### Crystals that contain hydrogen: band gap and effective electron mass

This table holds calculated values of band gap and effective electron mass for 8 crystals that contain hydrogen. The calculations used PBE+D4 and were run in VASP 6.6.1. The crystal structures had been relaxed with PBEsol before these calculations. The mean atomic mass listed here is derived from the formula rather than calculated.

| crystal | structure | band gap (eV) | mean atomic mass (u) | electron mass (mₑ) |
|---|---|---|---|---|
| Li6HS2Cl | C2 | 3.3 | 14.2 | 0.6 |
| Na6HS2Cl | C2 | 2.7 | 23.9 | 0.5 |
| K6HS2Cl | C2 | 2.3 | 33.5 | 0.7 |
| Na2HIO | Pnma | 3.4 | 38.0 | 0.4 |
| Cs2LiGaH4F2 | C2/m | 2.6 | 38.5 | 0.6 |
| Cu2HIO | Pnma | 0.6 | 54.2 | 0.2 |
| Ag2HIO | Pnma | 1.3 | 71.9 | 0.3 |
| Ag6HS2Cl | C2 | 1.0 | 74.8 | 0.3 |

The mean atomic mass and the band gap tend to move in opposite directions. Where the mean atomic mass is higher, the band gap is mostly smaller. Na2HIO and Na6HS2Cl go against this tendency. Na2HIO has the higher mean atomic mass (38.0 u against 23.9 u), yet its band gap, 3.4 eV, is larger than that of Na6HS2Cl, 2.7 eV. No crystal in the table exceeds the band gap of Na2HIO, and none falls below that of Cu2HIO.